# Calculated electron affinity, minimum direct gap and ionisation energy of films with (10-10) faces

For this exercise, 8 films with (10-10) faces were calculated with PBE in Quantum ESPRESSO 7.5, and the table gives their electron affinity, minimum direct gap and ionisation energy.

| crystal | crystal structure | film | electron affinity (eV) | minimum direct gap (eV) | ionisation energy (eV) |
|---|---|---|---|---|---|
| InSb(10-10) | wurtzite | 12.1 Å | 4.048 | 0.5 | 4.54 |
| SiGe(10-10) | wurtzite | 3.4 Å, H-capped | 3.306 | 1.6 | 4.91 |
| SiGe3(10-10) | P6_3mc | 3.5 Å, H-capped | 3.298 | 1.6 | 4.92 |
| In2AsP(10-10) | – | 8 Å, P at the surface | 4.306 | 1.0 | 5.28 |
| Cd3Te2S(10-10) | – | 12 Å, S at the surface | 4.579 | 0.9 | 5.53 |
| ZnS(10-10) | wurtzite | 6.7 Å | 3.671 | 2.4 | 6.03 |
| ScInO3(10-10) | P6_3/mmc | 6.0 Å | 4.560 | 1.7 | 6.05 |
| Li4BrCl3(10-10) | – | 14 Å, Br at the surface | 1.995 | 4.8 | 6.82 |

If we order the crystals by minimum direct gap, the ionisation energy mostly increases along the list as well. A case that runs against it is SiGe(10-10), whose minimum direct gap of 1.6 eV exceeds the 0.9 eV of Cd3Te2S(10-10), while its ionisation energy of 4.91 eV is lower than the value for Cd3Te2S(10-10), 5.53 eV. The largest minimum direct gap in the table is that of Li4BrCl3(10-10), at 4.8 eV. At the other end stands InSb(10-10), with 0.5 eV. If we separate the 3 crystals that contain indium from the rest, the mean minimum direct gap is 1.1 eV for the first group and 2.3 eV for the second.